This table contains 7 crystals that contain lead with their density, mean nearest-neighbour distance and formation energy, calculated with PBEsol in GPAW 26.7.0. Mean atomic masses are obtained from the formulas and are independent of the calculations.

| crystal | mean atomic mass (u) | density (g/cm³) | mean nearest-neighbour distance (Å) | formation energy (eV/atom) |
|---|---|---|---|---|
| Pb3TeSe2 (C2/m) | 151.2 | 8.40 | 3.06 | -0.466 |
| Cd3PbTe4 (Amm2) | 131.9 | 5.96 | 2.84 | -0.267 |
| PdPbS2 (Imma) | 94.4 | 7.31 | 2.44 | -0.428 |
| PbSbO3 (Fm-3m) | 75.4 | 8.62 | 2.20 | -1.189 |
| Mg3Pb2As2O2 (I4/mmm) | 74.4 | 6.77 | 2.46 | -0.954 |
| CaHfSnPbO6 (Pmm2) | 64.0 | 7.76 | 2.12 | -2.383 |
| Sr2Al3Ge3PbH3 (R3) | 57.0 | 5.01 | 2.11 | -0.303 |

Crystals with a higher mean atomic mass tend to have a larger mean nearest-neighbour distance. The tendency does not hold for PdPbS2 compared with Mg3Pb2As2O2. Although PdPbS2 has the higher mean atomic mass (94.4 u, against 74.4 u for Mg3Pb2As2O2), its mean nearest-neighbour distance of 2.44 Å is smaller than the 2.46 Å of Mg3Pb2As2O2. Mean nearest-neighbour distance: maximum 3.06 Å for Pb3TeSe2, minimum 2.11 Å for Sr2Al3Ge3PbH3. Calculations like these do not establish that every listed crystal can be made. Some are known only on paper.